I calculated the density and volume per atom of 9 crystals that contain barium with PET-OMat-S, using UPET 0.3.1, and put the results in the table below. The mean atomic mass column comes straight from the chemical formula, not from the calculations.

```
crystal,mean atomic mass (u),density (g/cm³),volume per atom (Å³)
BaCaTi2O6 (Fm-3m),36.91,4.915,12.472
Ba2CrCuF8 (Fmmm),45.18,4.312,17.398
BaMnO3 (R3m),48.05,5.843,13.655
Ba3AsPO8 (R3m),49.68,5.163,15.980
BaHF (half-Heusler),52.45,4.170,20.885
BaNaHfBiO6 (F-43m),64.38,7.238,14.770
BaCr2As2 (I4/mmm),78.23,5.884,22.079
BaPd2SbN (P4mm),97.19,7.483,21.568
BaCaPb4 (Pnma),167.70,8.025,34.702
```

As a rough trend, the entries with a larger volume per atom also have a higher mean atomic mass. I'd point to Ba2CrCuF8 and BaNaHfBiO6 as one exception. The volume per atom is 17.398 Å³ for Ba2CrCuF8 and 14.770 Å³ for BaNaHfBiO6, while the mean atomic mass is 45.18 u for Ba2CrCuF8 and 64.38 u for BaNaHfBiO6, so the mean atomic mass of Ba2CrCuF8 is lower despite its larger volume per atom. The mean volume per atom is 14.219 Å³ among the 4 crystals that contain oxygen, against 23.326 Å³ among those that don't.